Computed maximum atomic spin moment and mean nearest-neighbour distance of films that contain oxygen

Below are the maximum atomic spin moment and mean nearest-neighbour distance of 8 films that contain oxygen, all calculated with PBEsol in the unnamed plane-wave code.

| crystal | crystal structure | film | max. spin moment of an atom (μB) | mean nearest-neighbour distance (Å) |
|---|---|---|---|---|
| Co2As2O7(110) | C2/m | 14.9 Å | 2.55 | 1.77 |
| CoAs2O6(10-11) | P-31m | 12.1 Å | 2.58 | 1.83 |
| Sr2VO4(001) | – | 13 Å, Sr at the surface | 0.55 | 2.10 |
| Fe2O3(0001) | R-3c | 6.6 Å | 2.96 | 1.83 |
| TaCrO4(100) | Pmn2_1 | 4.5 Å | 2.31 | 1.82 |
| MoO2(111) | – | 8 Å, O at the surface | 1.38 | 2.10 |
| VO2(101) | P4_2/mnm | 4.8 Å | 0.82 | 1.77 |
| V2CuO6(100) | P-1 | 13.8 Å | 0.55 | 1.72 |

No clear link shows up between the mean nearest-neighbour distance and the maximum atomic spin moment in this set. On average, the maximum atomic spin moment is 0.64 μB for the 3 crystals that contain vanadium and 2.36 μB for the others.